The table lists the Debye temperature, mean nearest-neighbour distance and density of 13 crystals that contain cobalt, which I calculated with PET-OMat-S in UPET.

| crystal | structure | elastic Debye temperature (K) | mean nearest-neighbour distance (Å) | density (g/cm³) |
|---|---|---|---|---|
| Al9CoNi5 | R3 | 569 | 2.43 | 4.78 |
| CoNi2IrSi8 | C2/m | 369 | 2.34 | 5.97 |
| Al2Co2Cu | R-3m | 428 | 2.46 | 6.18 |
| CoNi2Si3Ge3 | I-4m2 | 332 | 2.39 | 6.20 |
| Al5CoNi2Rh2 | C2/m | 405 | 2.50 | 6.79 |
| AlCo2Cu | P3m1 | 433 | 2.49 | 7.21 |
| TiCoCu | Imma | 412 | 2.51 | 7.33 |
| NbAlCoNi | P4mm | 469 | 2.51 | 7.56 |
| CoNi5 | C2/m | 495 | 2.47 | 9.06 |
| Co3Ag | P6_3/mmc | 283 | 2.50 | 9.29 |
| Co9Ni2Pt | P4/mmm | 452 | 2.48 | 10.34 |
| Co5Os | R32 | 458 | 2.49 | 12.03 |
| TaCoIrRu | Pmmm | 413 | 2.69 | 15.77 |

In general, where the mean nearest-neighbour distance is larger, the density tends to be higher too. Compared with CoNi5, Al5CoNi2Rh2 has a larger mean nearest-neighbour distance (2.50 Å against 2.47 Å) and still a density that is lower (6.79 g/cm³ against 9.06 g/cm³). I also see the tendency broken for TiCoCu against Co9Ni2Pt. With 2.51 Å, TiCoCu has a larger mean nearest-neighbour distance than Co9Ni2Pt (2.48 Å), while its density (7.33 g/cm³) is lower than that of Co9Ni2Pt (10.34 g/cm³).